The table lists the densities of states near the Fermi level of 9 crystals of two elements, calculated with PBE in FLEUR MaX-R8.1. The column for mean atomic mass is derived from the formula and does not depend on the calculations.

| crystal | structure | DOS within 0.2 eV of the Fermi level (states/eV per atom) | mean atomic mass (u) |
|---|---|---|---|
| FeCo | WC type | 1.5 | 57 |
| Ru3W2 | R-3m | 1.2 | 134 |
| AlGa3 | P4/mmm | 0.4 | 59 |
| YbSi | Cmcm | 1.4 | 101 |
| TiB2 | P6/mmm | 0.1 | 23 |
| WC | NiAs type | 0.3 | 98 |
| LaBi | rock salt | 0.1 | 174 |
| Sc2Tl | P6_3/mmc | 1.4 | 98 |
| Al7Cu | R-3m | 0.4 | 32 |

The table reveals no consistent connection between density of states near the Fermi level and mean atomic mass.